Point defects in crystals that contain oxygen: maximum gap near the Fermi level and maximum atomic spin moment

Calculated values (r2SCAN+D3(BJ), VASP) of the maximum gap near the Fermi level and maximum atomic spin moment for 8 point defects in crystals that contain oxygen follow. Before these calculations, each structure was relaxed with PBE.

| crystal | crystal structure | defect | max. gap near the Fermi level (eV) | max. spin moment of an atom (μB) |
|---|---|---|---|---|
| SiO2 | P3_121 | Ga-doped, cell of 27 atoms | 5.66 | 0.18 |
| MgZnO2 | R-3m | Zn vacancy, cell of 27 atoms | 3.35 | 0.16 |
| Si3GeO8 | Immm | Sb-doped, cell of 48 atoms | 2.66 | 0.33 |
| Sr3P2O8 | R-3m | P vacancy, cell of 51 atoms | 2.51 | 0.47 |
| Zn2GeSnO6 | R3 | Sn vacancy, cell of 39 atoms | 1.74 | 0.39 |
| Ga2CdO4 | spinel | Ga vacancy, cell of 27 atoms | 1.32 | 0.40 |
| Mg2CdO3 | I-4m2 | 25% Cu | 0.70 | 0.66 |
| GeSn3O8 | Immm | Sn vacancy (site 2 of 2), cell of 23 atoms | 0.64 | 0.54 |

The tendency is clear but not strict: a larger maximum atomic spin moment usually means a smaller maximum gap near the Fermi level. The tendency fails for Ga-doped SiO2 and the Zn vacancy in MgZnO2. Although Ga-doped SiO2 has the larger maximum atomic spin moment (0.18 μB against 0.16 μB), its maximum gap near the Fermi level is larger (5.66 eV against 3.35 eV). Maximum atomic spin moment ranges from 0.16 μB for the Zn vacancy in MgZnO2 to 0.66 μB for Mg2CdO3 with 25% Cu.